### Calculated shortest interatomic distance and band gap for crystals of space group Cmmm

This table covers 7 crystals of space group Cmmm. Its columns give the shortest interatomic distance and band gap. The numbers come from PBEsol calculations run in the unnamed code.

```
crystal   shortest distance (Å)  band gap (eV)
Cr2AlB2                    1.75            0.0
Ta3O7F                     1.92            2.3
FeSbO4                     1.96            1.1
OsCl4                      2.25            0.2
FeCo                       2.41            0.0
Li2MnBr4                   2.65            1.5
TiAl2                      2.70            0.0
```

Sorting the crystals by shortest interatomic distance does not sort them by band gap. No clear link between the two appears here.